**Table of minimum direct gaps for crystals that contain oxygen**

The minimum direct gaps given here for 10 crystals that contain oxygen came from r2SCAN calculations run in the unnamed code. The crystal structures had been relaxed with PBE before these calculations. The column of mean atomic mass was derived from the chemical formula alone and was not calculated.

| crystal | structure | mean atomic mass (u) | minimum direct gap (eV) |
|---|---|---|---|
| HfO2 | rutile | 70.2 | 4.4 |
| BaSrHf2O6 | Pmm2 | 67.8 | 4.3 |
| HfWO5 | Pmm2 | 63.2 | 1.8 |
| ZrHfO4 | R-3m | 55.6 | 4.1 |
| Zr2HfSnO8 | Pmm2 | 50.6 | 3.0 |
| HfTiO4 | R-3m | 48.4 | 2.1 |
| ZrGa2WO8 | Amm2 | 45.2 | 3.8 |
| Zr3GeO8 | I4/mmm | 39.5 | 0.2 |
| HfSi3O8 | Pmm2 | 32.6 | 4.0 |
| Li7TaO6 | R3 | 23.3 | 5.1 |

The minimum direct gap ranged from 0.2 eV for Zr3GeO8 to 5.1 eV for Li7TaO6. The table showed no evident trend linking the minimum direct gap to the mean atomic mass.